### Table of crystals that contain hafnium with band gaps

The numbers below are calculated, not measured: band gaps for 12 crystals that contain hafnium, obtained with LDA in Quantum ESPRESSO 7.5. The crystal structures were relaxed beforehand with r2SCAN, not with the method used for these values. Keep in mind that the mean atomic mass comes from the formula, not from the calculations.

| crystal | band gap (eV) | mean atomic mass (u) |
|---|---|---|
| HfTaN (Pm) | 0.000 | 124.5 |
| HfTaC2 (Cm) | 0.000 | 95.9 |
| Ba2HfRuO6 (P4/mmm) | 0.000 | 65.0 |
| Hf3NbO8 (Amm2) | 0.000 | 63.0 |
| Hf3SiO8 (Immm) | 2.686 | 57.6 |
| Hf2Ti3N5 (I4/mmm) | 0.000 | 57.1 |
| HfMoO5 (I4mm) | 0.909 | 50.6 |
| HfSiSn2O8 (Immm) | 2.082 | 47.7 |
| NaCaHfNbO6 (F-43m) | 2.488 | 43.0 |
| HfVF6 (Fm-3m) | 1.258 | 42.9 |
| HfTi3O8 (Cm) | 2.207 | 37.5 |
| Li2HfF6 (P-31m) | 7.560 | 34.0 |

There is a general tendency for the band gap to be smaller when the mean atomic mass is higher, but it is a tendency, not a strict rule. For Hf3SiO8 and HfVF6, the mean atomic mass is 57.6 u and 42.9 u, and the band gap is 2.686 eV and 1.258 eV. Here the crystal with the higher mean atomic mass has the larger band gap, against the tendency.